Crystals of the Cu3Au type: density and volume per atom

The table lists density and volume per atom for 11 crystals of the Cu3Au type, calculated with r2SCAN+rVV10 in VASP. Unlike the other columns, the mean atomic mass is taken from the formula.

```
crystal  density (g/cm³)  mean atomic mass (u)  volume per atom (Å³)
GaNi3                9.3                  61.5                  11.0
Ag3Pd               10.9                 107.5                  16.4
Ti3Cu                5.6                  51.8                  15.4
PtRu3               14.9                 124.6                  13.8
ScRh3               10.0                  88.4                  14.8
Ti3Ag                6.2                  62.9                  16.8
Ni3Ge                9.4                  62.2                  10.9
ZnAu3               16.5                 164.1                  16.5
MgTi3                3.9                  42.0                  17.8
Ti3Au                8.6                  85.1                  16.5
YPt3                16.4                 168.5                  17.1
```

- In most cases a crystal with a higher density also has a higher mean atomic mass.
- The trend does not hold for GaNi3 and Ti3Ag. GaNi3 has the higher density, 9.3 g/cm³ against 6.2 g/cm³, but its mean atomic mass is lower, 61.5 u against 62.9 u.
- Although its atoms are heavier, Ti3Ag is the less dense of the two. Its volume per atom, 16.8 Å³ against 11.0 Å³ for GaNi3, accounts for this.
- The density is highest for ZnAu3 (16.5 g/cm³) and lowest for MgTi3 (3.9 g/cm³).
- For the 4 crystals that contain titanium, the density averages 6.1 g/cm³. The remaining crystals average 12.5 g/cm³.